The values of elastic constant C33, volume per atom and Young's modulus in the table come from PET-OMat-S calculations in UPET on 12 crystals that contain silicon.

```
crystal              C33 (GPa)  volume per atom (Å³)  Young's modulus (GPa)
HfW2Si3Ge3 (I4mm)        338.3                  15.3                 270.82
Si4SnC5 (I-4)            336.2                  11.5                 363.86
ZrTaSi2 (P4/mmm)         332.7                  18.2                 140.79
NiRuSi2 (P4/mmm)         302.3                  12.0                 178.74
ZrNiSi4 (R-3m)           259.4                  15.9                 161.14
CoNiSi2Ge2 (R3m)         186.0                  14.1                  99.89
CoNi2Si3Ge3 (I-4m2)      179.1                  14.2                  97.87
LuMnCoSi2 (I-4m2)        165.9                  14.8                 168.46
BeAl2SiP4 (I-42m)        145.7                  18.9                 139.19
Ga2Fe9Si (I4/mmm)        131.6                  11.5                 146.62
Si4Ge7Sn3 (R3m)          121.0                  25.2                  89.06
Ga2SiS (I-42d)           100.5                  22.3                  93.76
```

At 338.3 GPa, the elastic constant C33 of HfW2Si3Ge3 exceeds that of every other crystal here, and at 100.5 GPa, the elastic constant C33 of Ga2SiS falls below all the rest. A higher Young's modulus tends to go with a higher elastic constant C33 in this set. One exception involves LuMnCoSi2 and ZrTaSi2. The Young's modulus of LuMnCoSi2 is higher (168.46 GPa against 140.79 GPa), but its elastic constant C33 is lower (165.9 GPa against 332.7 GPa). Despite a similar Young's modulus, 140.79 GPa for ZrTaSi2 and 139.19 GPa for BeAl2SiP4, the two differ clearly in the elastic constant C33: 332.7 GPa against 145.7 GPa.